## On the Young's modulus, formation energy and volume per atom of crystals of space group R3m

For 18 crystals of space group R3m, the table gives the Young's modulus, formation energy and volume per atom as calculated with MACE-MPA-0+D3(BJ) in MACE.

| crystal | Young's modulus (GPa) | formation energy (eV/atom) | volume per atom (Å³) |
|---|---|---|---|
| MgAl3GaCdO8 | 190 | -2.70 | 10.3 |
| Zn2AlGaIn2O8 | 152 | -2.04 | 11.7 |
| InAgPt3O8 | 84 | -0.78 | 12.9 |
| Ga3B2SbAs4 | 66 | 0.08 | 19.7 |
| VCu3Se3S | 66 | -0.46 | 20.2 |
| MoTeSe | 69 | -0.47 | 22.1 |
| Ga4InAs2P3 | 91 | -0.30 | 22.3 |
| CSO | 8 | -0.66 | 23.2 |
| CdPbSeS | 63 | -0.59 | 24.1 |
| Sc2TeSe2 | 60 | -1.52 | 24.3 |
| In8SeS7 | 56 | -0.60 | 27.5 |
| Sb2Te2S | 51 | -0.19 | 28.4 |
| InSbTe2Se | 36 | -0.28 | 29.0 |
| BiSb3Te3Se3 | 44 | -0.25 | 29.4 |
| BaYbPCl | 54 | -1.79 | 29.4 |
| InTl3CdAs4Se | 32 | -0.04 | 29.6 |
| NbAg3Te3Se | 31 | -0.18 | 30.4 |
| AgBiSbI | 17 | -0.20 | 31.2 |

The Young's modulus ranges from 8 GPa for CSO to 190 GPa for MgAl3GaCdO8. As a tendency, the Young's modulus is lower in those crystals whose volume per atom is larger. The tendency does not hold for BaYbPCl and CSO. Although BaYbPCl has a larger volume per atom (29.4 Å³, compared with 23.2 Å³), its Young's modulus is higher: 54 GPa against 8 GPa. The 4 crystals that contain gallium have a mean Young's modulus of 125 GPa, the others one of 48 GPa.